### The gap between filled and empty levels, defect formation energy and outward shift of the neighbours of point defects in crystals that contain indium

Here the calculated gap between filled and empty levels, defect formation energy and outward shift of the neighbours are shown for 13 point defects in crystals that contain indium. The values come from PBE+D3(BJ) calculations carried out in VASP.

| crystal | crystal structure | defect | gap between filled and empty levels (eV) | defect formation energy (eV) | mean outward shift of neighbours (Å) |
|---|---|---|---|---|---|
| In2TeSe | R3m | Se-on-Te antisite, cell of 28 atoms | 0.1 | -0.472 | -0.1 |
| Ga3InTe2Se2 | P3m1 | Ga-on-In antisite, cell of 32 atoms | 0.2 | -0.254 | -0.1 |
| GaInTeSe | P-6m2 | Ga-on-In antisite, cell of 32 atoms | 0.0 | -0.184 | -0.1 |
| GaInSe2 | P-6m2 | In-on-Ga antisite, cell of 32 atoms | 0.4 | 0.172 | 0.1 |
| In4TeSe2S | R3m | Te vacancy, cell of 31 atoms | 0.3 | 1.495 | -0.3 |
| InSb3S6 | R3m | S-on-Sb antisite (site 2 of 3), cell of 30 atoms | 0.0 | 1.542 | 0.0 |
| InS | R3m | In vacancy (site 1 of 2), cell of 27 atoms | 0.0 | 1.643 | 0.3 |
| Ga3InTe4 | P3m1 | Te-on-In antisite, cell of 32 atoms | 0.0 | 1.648 | 0.2 |
| GaIn3Te4 | P3m1 | In vacancy (site 1 of 3), cell of 31 atoms | 0.0 | 2.020 | -0.7 |
| In2SeS | Cm | In vacancy (site 1 of 6), cell of 35 atoms | 0.0 | 2.500 | -0.4 |
| GaIn3Se4 | P3m1 | In vacancy (site 3 of 3), cell of 31 atoms | 0.0 | 2.544 | -0.8 |
| In4TeSeS2 | P3m1 | In-on-Se antisite, cell of 32 atoms | 0.0 | 2.602 | -0.1 |
| GaInS2 | R3m | In vacancy, cell of 27 atoms | 0.0 | 2.619 | 0.2 |

The defect formation energy ranges from -0.472 eV for the Se-on-Te antisite in In2TeSe to 2.619 eV for the In vacancy in GaInS2. As a general tendency, the defect formation energy and the gap between filled and empty levels move in opposite directions: crystals whose defect formation energy is higher usually have a smaller gap between filled and empty levels. The Se-on-Te antisite in In2TeSe and the In-on-Ga antisite in GaInSe2 are one counterexample. The defect formation energy of the In-on-Ga antisite in GaInSe2 (0.172 eV) is higher than that of the Se-on-Te antisite in In2TeSe (-0.472 eV), but the gap between filled and empty levels of the In-on-Ga antisite in GaInSe2 (0.4 eV) is larger than that of the Se-on-Te antisite in In2TeSe (0.1 eV). All defects considered here are neutral. Their energies refer to atoms exchanged with the pure elements.